The table lists the volume per atom, maximum atomic spin moment and band gap on the k-point mesh of 11 crystals that contain manganese, as calculated with PBE+U in VASP. Zero stands for any gap under 0.1 eV.

```
crystal                volume per atom (Å³)  max. spin moment of an atom (μB)  gap on the k-point mesh (eV)
Ca2MnGaF9 (P2_1)                      13.88                              4.67                          3.86
V6MnPb2O18 (R3)                       13.32                              4.54                          1.65
MnPO4 (Pnma)                          11.51                              3.90                          0.80
SrMnSiO4 (P2_12_12_1)                 14.17                              4.60                          3.11
KLi2MnO3 (Cmcm)                       12.80                              3.75                          1.03
BaMn2As2O8 (R-3)                      14.31                              4.60                          2.42
LaMn4Co3O12 (Im-3)                    10.53                              3.76                          0.00
MnFe3P4O16 (Pm)                       11.96                              4.34                          1.21
MnAg2GeO5 (P4/nmm)                    13.46                              4.03                          0.00
Mn4Ag3O8 (Pmmn)                       13.67                              3.90                          0.00
Mn5SbO8 (R-3m)                        12.63                              4.57                          0.00
```

Of all entries, the maximum atomic spin moment is largest for Ca2MnGaF9 (4.67 μB) and smallest for KLi2MnO3 (3.75 μB). Where the band gap on the k-point mesh is larger, the maximum atomic spin moment is, as a rule, larger too. Against this trend, the maximum atomic spin moment of KLi2MnO3 (3.75 μB) is smaller than that of MnAg2GeO5 (4.03 μB), even though the band gap on the k-point mesh of KLi2MnO3 (1.03 eV) is larger than that of MnAg2GeO5 (0.00 eV).